Below are 10 crystals of two elements. Their Drude plasma energy and c-axis product of resistivity and mean free path were calculated with optB88-vdW. The program was SIESTA.

```
crystal,Drude plasma energy (eV),c-axis product of resistivity and mean free path (×10⁻¹⁶ Ω m²)
CuAg (WC type),8.72,8.44
PtRu (P4/mmm),8.54,3.43
Cu2Pt (CdI2 type),7.15,11.69
Ag2Pt (CdI2 type),6.85,15.50
AgPd (WC type),6.16,13.29
TaAl (P4/mmm),5.28,9.67
TaS2 (R-3m),4.52,131.11
NbS2 (R-3m),4.20,108.03
ZrH2 (I4/mmm),3.55,18.55
CaSi2 (R-3m),2.19,40.36
```

No crystal in the table has a c-axis product of resistivity and mean free path above that of TaS2, which is 131.11 ×10⁻¹⁶ Ω m². No crystal has one below that of PtRu, which is 3.43 ×10⁻¹⁶ Ω m². As a rule, a higher Drude plasma energy goes with a smaller c-axis product of resistivity and mean free path in this table.

Not every pair follows the trend. For Ag2Pt, the Drude plasma energy is 6.85 eV and the c-axis product of resistivity and mean free path is 15.50 ×10⁻¹⁶ Ω m². For TaAl, they are 5.28 eV and 9.67 ×10⁻¹⁶ Ω m². So Ag2Pt has the higher Drude plasma energy but the larger c-axis product of resistivity and mean free path. TaS2 and ZrH2 also depart from the tendency: TaS2 has the higher Drude plasma energy (4.52 eV against 3.55 eV), yet its c-axis product of resistivity and mean free path is larger (131.11 ×10⁻¹⁶ Ω m² against 18.55 ×10⁻¹⁶ Ω m²).